The following values are calculated, not measured: effective hole mass, minimum direct gap and effective electron mass for 6 crystals that contain oxygen, obtained with PBEsol in FLEUR. The geometries used here come from an earlier relaxation with PBE.

```json
[
  {"crystal": "Zn2GeSnO6", "structure": "R3", "hole mass (mₑ)": 2.37, "minimum direct gap (eV)": 1.1, "electron mass (mₑ)": 0.19},
  {"crystal": "GeO2", "structure": "rutile", "hole mass (mₑ)": 1.31, "minimum direct gap (eV)": 1.2, "electron mass (mₑ)": 0.20},
  {"crystal": "YTlO3", "structure": "R32", "hole mass (mₑ)": 2.12, "minimum direct gap (eV)": 1.2, "electron mass (mₑ)": 0.25},
  {"crystal": "SnO2", "structure": "I4_1/amd", "hole mass (mₑ)": 4.64, "minimum direct gap (eV)": 1.5, "electron mass (mₑ)": 0.20},
  {"crystal": "ZrO2", "structure": "fluorite", "hole mass (mₑ)": 0.70, "minimum direct gap (eV)": 3.6, "electron mass (mₑ)": 0.79},
  {"crystal": "MgSiO3", "structure": "R3c", "hole mass (mₑ)": 1.77, "minimum direct gap (eV)": 5.1, "electron mass (mₑ)": 0.42}
]
```

As a rule, though not without exceptions, a larger effective electron mass goes together with a larger minimum direct gap in this table. Compare YTlO3 with SnO2. The effective electron mass is 0.25 mₑ for YTlO3 and 0.20 mₑ for SnO2, so it is larger for YTlO3, yet the minimum direct gap of YTlO3, 1.2 eV, is smaller than the 1.5 eV of SnO2. The minimum direct gap ranges from 1.1 eV for Zn2GeSnO6 to 5.1 eV for MgSiO3.